# Crystals that contain tantalum: calculated net spin moment per atom and band gap

The net spin moment per atom and band gap given here for 6 crystals that contain tantalum are results of PBE+U calculations run in GPAW 26.7.0. All crystal structures had previously been relaxed using PBEsol. The mean atomic mass follows from the chemical formula alone.

| crystal | structure | mean atomic mass (u) | net moment per atom (μB) | band gap (eV) |
|---|---|---|---|---|
| Ta2NbVS8 | Pmmm | 63.5 | 0.158 | 0.000 |
| Ta2NbVO8 | Pmmm | 52.8 | 0.180 | 0.000 |
| Ta2NbVSe8 | Pmmm | 94.8 | 0.182 | 0.000 |
| TaNbV2O8 | Imm2 | 42.0 | 0.333 | 1.728 |
| TaVO4 | P-42_1m | 49.3 | 0.333 | 2.084 |
| TaFePb2O6 | P4/mmm | 74.7 | 0.500 | 0.466 |

Crystals with a larger band gap tend to have a larger net spin moment per atom. Compared with TaFePb2O6, TaVO4 goes against the tendency. Its band gap is larger (2.084 eV against 0.466 eV), but its net spin moment per atom is smaller (0.333 μB against 0.500 μB). Moving one element down its group gives no consistent change in the net spin moment per atom: Ta2NbVO8 0.180 μB, Ta2NbVS8 0.158 μB, Ta2NbVSe8 0.182 μB. Of all entries, TaFePb2O6 has the largest net spin moment per atom (0.500 μB) and Ta2NbVS8 the smallest net spin moment per atom (0.158 μB).